**Computed electron affinity and band gap for sheets that contain tellurium**

The electron affinity and band gap below are computed values. We got them with PBEsol in the unnamed code, for 13 sheets that contain tellurium.

| crystal | electron affinity (eV) | band gap (eV) |
|---|---|---|
| Ga3Te2Se | 3.6 | 1.54 |
| Ga6Te4SeS | 3.6 | 1.62 |
| Ga3Te2S | 3.6 | 1.63 |
| WMo3Te8 | 3.7 | 1.18 |
| Sc2Sb4Te9 | 4.2 | 0.74 |
| SnSb2Te4 | 4.3 | 0.56 |
| ZrTe2I2 | 4.3 | 0.99 |
| SnBi2Te4 | 4.4 | 0.71 |
| BiSbTeS2 | 4.9 | 1.13 |
| Bi4Sb2Te3S6 | 4.9 | 0.66 |
| ThTe3 | 5.0 | 0.57 |
| Hf4TeSe3S4 | 5.0 | 0.31 |
| Bi4Sb2TeS8 | 5.2 | 0.68 |

Mean electron affinity: 3.6 eV for the 3 crystals that contain gallium, 4.6 eV for the others. The electron affinity and the band gap mostly pull in opposite directions. The crystals with the larger electron affinity tend to have the smaller band gap. But look at BiSbTeS2 and SnSb2Te4. BiSbTeS2 has the larger electron affinity, 4.9 eV against 4.3 eV. Yet its band gap is larger: 1.13 eV against 0.56 eV.